For 8 crystals that contain hafnium, the table gives the band gap, effective hole mass and effective electron mass that PBEsol calculations in VASP 6.6.1 yield. The crystal structures come from an earlier relaxation with PBE.

\begin{tabular}{lrrr}
\hline
crystal & band gap (eV) & hole mass (mₑ) & electron mass (mₑ) \\
\hline
HfO2 (P2\_1/c) & 3.90 & 2.4 & 1.4 \\
SrHfAl2O6 (P4/mmm) & 2.06 & 1.9 & 0.6 \\
Zr2HfGeO8 (Imm2) & 2.03 & 1.8 & 0.6 \\
HfGeSn2O8 (Imm2) & 1.38 & 1.6 & 0.2 \\
HfSiGeSnO8 (P-1) & 1.85 & 1.6 & 0.3 \\
HfSi4GeN8 (Pm) & 2.67 & 1.2 & 0.7 \\
Zr4HfO10 (R-3m) & 3.28 & 0.7 & 0.8 \\
Zr3HfS8 (I-42m) & 0.89 & 0.4 & 0.2 \\
\hline
\end{tabular}

The smallest band gap belongs to Zr3HfS8 (0.89 eV), the largest band gap to HfO2 (3.90 eV). The band gap and the effective electron mass tend to rise together: a larger band gap usually comes with a larger effective electron mass.